Calculated values of density, band gap and volume per atom are reported here for 13 crystals that contain potassium. All calculations used PBE+D3(BJ) as implemented in CP2K 2026.2.

```
crystal             density (g/cm³)  band gap (eV)  volume per atom (Å³)
CsK3 (P4/mmm)                   1.3            0.0                 78.84
KBi2 (cubic Laves)              7.0            0.0                 36.17
K3Sb (P6_3/mmc)                 2.4            0.5                 42.06
K6IBrO2 (P4/mmm)                2.7            1.0                 28.62
K4AgAuBi2 (C2/m)                5.3            1.1                 34.17
K2SnPbO3 (C2)                   5.0            1.1                 21.34
KAlTe2 (I4/mcm)                 4.3            1.6                 31.06
KNa2CuO2 (I4mm)                 3.0            1.7                 16.85
KLiI2 (P4/mmm)                  3.5            3.5                 35.69
K3BrCl2 (I4/mmm)                2.3            4.7                 32.69
RbK3Cl2F2 (Pm)                  2.3            5.1                 28.10
KCl (CsCl type)                 2.3            5.1                 26.53
CsKH2F4 (I422)                  3.1            6.5                 16.89
```

The data show a tendency for volume per atom to decrease as band gap increases: entries with a larger band gap mostly have a smaller volume per atom. The tendency does not hold for K3BrCl2 compared with K2SnPbO3. With band gap values of 4.7 eV and 1.1 eV, their volumes per atom are 32.69 Å³ and 21.34 Å³, so the volume per atom of K3BrCl2 is larger.

Likewise, KLiI2 has a larger band gap than K6IBrO2 (3.5 eV against 1.0 eV) and yet a volume per atom that is larger (35.69 Å³ against 28.62 Å³). The mean band gap is 5.0 eV among the 3 crystals that contain chlorine and 1.7 eV among the rest. Known tendency of PBE+D3(BJ): band gaps below the measured ones.